# Substitution energy and gap between filled and empty levels computed for nickel-doped crystals

For 7 nickel-doped crystals, the substitution energy and gap between filled and empty levels were calculated at the PBEsol level using the unnamed plane-wave code. The results are collected in the following table.

```
crystal,crystal structure,defect,substitution energy (eV),gap between filled and empty levels (eV)
NbCoTe2,–,"Ni-doped, sheet, cell of 32 atoms",-0.3,0.0
PbS,rock salt,"Ni-doped, cell of 32 atoms",1.9,0.0
MgZnCdO3,Cm,"Ni-doped, cell of 36 atoms",2.4,0.0
ZnGa2O4,spinel,"Ni-doped, cell of 28 atoms",2.7,0.0
GaN,wurtzite,"Ni-doped, cell of 36 atoms",3.4,0.6
MgO,rock salt,"Ni-doped, cell of 54 atoms",4.3,1.8
BaSrTi2O6,R3m,"Ni-doped, cell of 40 atoms",8.4,0.3
```

At one end of the substitution energy range stands Ni-doped BaSrTi2O6 with 8.4 eV. At the other end stands Ni-doped NbCoTe2 with -0.3 eV. A higher substitution energy mostly goes with a larger gap between filled and empty levels in this table. The trend does not hold for every pair. Ni-doped BaSrTi2O6 has the higher substitution energy (8.4 eV against 3.4 eV), yet its gap between filled and empty levels is smaller than that of Ni-doped GaN (0.3 eV against 0.6 eV). The mean substitution energy is 4.5 eV over the 4 crystals that contain oxygen and 1.7 eV over the rest.